Each of the 12 crystals of space group I-42m in the table has been treated with SevenNet-l3i5 in SevenNet 0.13.0, and the elastic constant C33, elastic constant C13 and elastic constant C44 given there are the results of these calculations.

| crystal | C33 (GPa) | C13 (GPa) | C44 (GPa) |
|---|---|---|---|
| Cs3NbO8 | 25.40 | 12 | 5 |
| LiAg2AsO4 | 109.58 | 30 | 11 |
| ZrCdCu2Se4 | 68.02 | 48 | 16 |
| TiCdCu2Se4 | 68.27 | 49 | 19 |
| HfCu2HgS4 | 75.08 | 54 | 21 |
| La4FeRu3Si4 | 62.67 | 41 | 21 |
| MgZn2HgTe4 | 51.74 | 33 | 22 |
| KNa2AsO4 | 37.44 | 33 | 25 |
| KLi2AsO4 | 60.67 | 32 | 30 |
| Al4SeCN2 | 198.23 | 120 | 89 |
| Al4CSN2 | 223.30 | 132 | 102 |
| Al4CN2O | 251.71 | 133 | 120 |

No crystal in the table exceeds Al4CN2O in elastic constant C44 (120 GPa), and none falls below Cs3NbO8 (5 GPa). Crystals with a higher elastic constant C13 tend to have a higher elastic constant C44 as well.

Counter to this trend, the elastic constant C13 of TiCdCu2Se4 (49 GPa) is higher than that of KLi2AsO4 (32 GPa), and yet the elastic constant C44 of TiCdCu2Se4 (19 GPa) is lower than that of KLi2AsO4 (30 GPa). A further exception is provided by ZrCdCu2Se4 and MgZn2HgTe4. Although ZrCdCu2Se4 has the higher elastic constant C13 (48 GPa against 33 GPa), its elastic constant C44 is lower than that of MgZn2HgTe4 (16 GPa against 22 GPa). A mean elastic constant C44 of 104 GPa holds for the 3 crystals that contain carbon, and one of 19 GPa for all other entries.